Computed mean nearest-neighbour distance, effective hole mass and formation energy across crystals that contain scandium

Here we compare mean nearest-neighbour distance, effective hole mass and formation energy for 15 crystals that contain scandium. The values come from calculations with PBEsol, run in VASP. The formula fixes the mean atomic mass. It is not an output of the calculations.

```
crystal              mean nearest-neighbour distance (Å)  hole mass (mₑ)  mean atomic mass (u)  formation energy (eV/atom)
Sc2Al2GaSb5 (Imm2)                                 2.694           0.342                 82.24                     -0.1905
Sc5GaN6 (Amm2)                                     2.083           0.363                 31.55                     -1.6562
Sc3AlIn2N6 (Pmm2)                                  2.202           0.512                 39.63                     -1.1193
Sc2Se3 (C2/m)                                      2.622           0.610                 65.37                     -1.6586
LaLuSc2O6 (P4/mmm)                                 2.153           0.671                 49.98                     -3.2269
K2ScAuCl6 (Fm-3m)                                  2.713           0.731                 53.28                     -1.6220
YScAlInN4 (P2/m)                                   2.196           0.813                 41.46                     -1.1915
ScGa2InS6 (R3)                                     2.432           0.847                 49.16                     -0.8796
Y2ScAlO6 (R-3)                                     1.984           0.969                 34.57                     -3.5076
BaSc2ZrO6 (I-42m)                                  2.140           1.103                 41.45                     -3.2843
ScAlO3 (R3)                                        1.931           1.232                 23.99                     -3.3235
ScAlGa2N4 (Pm)                                     1.929           1.380                 33.43                     -1.0728
Ba3Sc2O5F2 (I4/mmm)                                2.275           1.949                 51.66                     -3.4698
ScAl2GaIn2N6 (Cm)                                  1.967           1.978                 40.19                     -0.8490
ScGaSi2O7 (C2)                                     1.706           2.086                 25.71                     -2.8390
```

Compare the two ends. K2ScAuCl6 shows the largest mean nearest-neighbour distance, 2.713 Å. ScGaSi2O7 shows the smallest mean nearest-neighbour distance, 1.706 Å. In most cases, the mean atomic mass is higher when the mean nearest-neighbour distance is larger. This is a tendency, not a law. One exception is Sc5GaN6 compared with ScAl2GaIn2N6. The mean nearest-neighbour distance of Sc5GaN6 is larger (2.083 Å against 1.967 Å). Its mean atomic mass, 31.55 u, is still lower than the 40.19 u of ScAl2GaIn2N6. Compare Sc2Al2GaSb5 with K2ScAuCl6. Their mean nearest-neighbour distance values, 2.694 Å and 2.713 Å, nearly match. Their mean atomic mass values, 82.24 u and 53.28 u, clearly do not.